Computed mean nearest-neighbour distance and surface energy of films with (110) faces that contain oxygen

I calculated the mean nearest-neighbour distance and surface energy of 11 films with (110) faces that contain oxygen with SevenNet-0+D3(BJ) in SevenNet 0.13.0. The results are in the table.

| crystal | crystal structure | film | mean nearest-neighbour distance (Å) | surface energy (J/m²) |
|---|---|---|---|---|
| TiO2(110) | P4_2/mnm | 13.0 Å | 1.874 | 0.759 |
| Ba2YNbO6(110) | Fm-3m | 5.9 Å | 2.135 | 1.359 |
| SiCO4(110) | C222_1 | 9.0 Å | 1.391 | 0.051 |
| BeO(110) | P4_2/mnm | 11.4 Å | 1.546 | 3.898 |
| SiGeO4(110) | C222_1 | 10.0 Å | 1.663 | 1.207 |
| SrO(110) | rock salt | 5.4 Å | 2.523 | 1.482 |
| Al2O3(110) | C2/m | 8.6 Å | 1.767 | 2.169 |
| LaOF(110) | half-Heusler | 4.1 Å | 2.291 | 0.737 |
| SiO2(110) | rutile | 5.9 Å | 1.707 | 1.394 |
| ZnO(110) | zinc blende | 6.5 Å | 1.924 | 1.166 |
| ZrTiO4(110) | C2/m | 3.6 Å | 1.902 | 0.745 |

The surface energy is highest for BeO(110) (3.898 J/m²) and lowest for SiCO4(110) (0.051 J/m²). Sorting by surface energy does not sort the mean nearest-neighbour distance in any recognizable way.